# Crystals that contain tellurium compared by mean nearest-neighbour distance, density and band gap

Using SIESTA at the BLYP+D3(BJ) level, we computed the mean nearest-neighbour distance, density and band gap of 11 crystals that contain tellurium. The table collects these results. Calculated with BLYP+D3(BJ), band gaps are usually smaller than the measured ones.

| crystal | structure | mean nearest-neighbour distance (Å) | density (g/cm³) | band gap (eV) |
|---|---|---|---|---|
| HgTe | zinc blende | 2.813 | 7.95 | 0.000 |
| MgHg4Te5 | I-4m2 | 2.793 | 7.19 | 0.222 |
| CdTe | P6_222 | 2.840 | 6.58 | 0.171 |
| ZnTe | P6_222 | 2.668 | 6.37 | 0.697 |
| In2TeSe | P-6m2 | 2.776 | 5.61 | 0.000 |
| Cd3TeSeS | Imm2 | 2.641 | 5.41 | 0.589 |
| Zn5TeSe4 | I-4m2 | 2.492 | 5.29 | 1.059 |
| Zn3TeSeS | Imm2 | 2.455 | 5.06 | 1.142 |
| MgTe | rock salt | 2.934 | 4.99 | 0.487 |
| Mg2ZnCdTe4 | P3m1 | 2.733 | 4.75 | 1.254 |
| Mg3TeSeS | Imm2 | 2.544 | 3.25 | 2.366 |

No crystal in the table exceeds MgTe in mean nearest-neighbour distance (2.934 Å), and none falls below Zn3TeSeS (2.455 Å). Compare the band gap with the mean nearest-neighbour distance: where the first is larger, the second is usually smaller. Compare MgTe with In2TeSe. Although MgTe has the larger band gap of the two (0.487 eV against 0.000 eV), its mean nearest-neighbour distance of 2.934 Å is larger than the 2.776 Å of In2TeSe.